Maximum shift of a host atom and outward shift of the neighbours of lead vacancies

We calculated the maximum shift of a host atom and outward shift of the neighbours of 16 lead vacancies with SevenNet-l3i5, using SevenNet 0.13.0. The table collects the results.

```
crystal     crystal structure                                      defect  max. shift of a host atom (Å)  mean outward shift of neighbours (Å)
PbSe                rock salt                Pb vacancy, cell of 31 atoms                           0.06                                   0.1
Mg5Pb                     R32                Pb vacancy, cell of 23 atoms                           0.07                                  -0.1
MgPb3Se4                 R-3m  Pb vacancy (site 2 of 2), cell of 31 atoms                           0.15                                   0.0
Pb5Se2S3                 R-3m  Pb vacancy (site 2 of 3), cell of 29 atoms                           0.17                                   0.1
Ti2CdPb                I4/mmm                Pb vacancy, cell of 31 atoms                           0.20                                  -0.1
Ru4Pb4O13               F-43m                Pb vacancy, cell of 41 atoms                           0.26                                   0.2
BaPbO3                   Imma                Pb vacancy, cell of 29 atoms                           0.28                                   0.2
TiTaPb2O6              P4/mmm                Pb vacancy, cell of 29 atoms                           0.28                                   0.0
Ag5Pb2O6                P-31m                Pb vacancy, cell of 25 atoms                           0.31                                   0.3
SiPbC2                   P3m1  Pb vacancy (site 2 of 3), cell of 35 atoms                           0.32                                  -0.2
Pb2TeSe                    Cm  Pb vacancy (site 6 of 6), cell of 23 atoms                           0.35                                   0.0
PbO                         –         Pb vacancy, sheet, cell of 35 atoms                           0.39                                   0.4
CdPbTe2                     –         Pb vacancy, sheet, cell of 35 atoms                           0.44                                  -0.3
Ti2SnPb3O9               Cmm2  Pb vacancy (site 1 of 2), cell of 29 atoms                           0.53                                   0.2
NbAlPb2O6              P4/mmm                Pb vacancy, cell of 29 atoms                           0.56                                   0.0
SiGe2Pb                Pmn2_1                Pb vacancy, cell of 31 atoms                           0.75                                  -0.5
```

Between the maximum shift of a host atom and the outward shift of the neighbours there is no clear pattern here.